Using PBE calculations run in the unnamed code, the maximum shift of a host atom and maximum gap near the Fermi level were determined for 8 point defects in crystals that contain gallium. The results are shown below.

```
crystal      crystal structure                                                                     defect  max. shift of a host atom (Å)  max. gap near the Fermi level (eV)
ScGa3C3               P6_3/mmc                                 Ga vacancy (4-fold site), cell of 55 atoms                          0.296                                0.50
CaGa4O7                   C2/c                                 Ga vacancy (site 2 of 2), cell of 23 atoms                          0.497                                1.95
GaAlN2                    P3m1  Al interstitial, +2% biaxial strain in the (0001) plane, cell of 33 atoms                          1.292                                1.27
Al2Ga3SbAs4               Imm2                Ga-on-Al antisite (next to 2 As and 2 Sb), cell of 30 atoms                          0.015                                0.30
Al2GaP3                   Imm2                                           H interstitial, cell of 31 atoms                          0.913                                1.23
Y2Al2GaInN6                 P1                           In-on-Y antisite (site 1 of 2), cell of 36 atoms                          0.117                                1.95
GaAlP2                   P-4m2                                         P-on-Ga antisite, cell of 32 atoms                          0.039                                0.60
AlGaCu2Se4                 I-4                                        Ga-on-Al antisite, cell of 40 atoms                          0.033                                0.31
```

In these crystals, a larger maximum gap near the Fermi level generally goes along with a larger maximum shift of a host atom. Comparing the In-on-Y antisite in Y2Al2GaInN6 with the H interstitial in Al2GaP3 shows a departure from the tendency: the In-on-Y antisite in Y2Al2GaInN6 has the larger maximum gap near the Fermi level (1.95 eV versus 1.23 eV) but the smaller maximum shift of a host atom (0.117 Å versus 0.913 Å).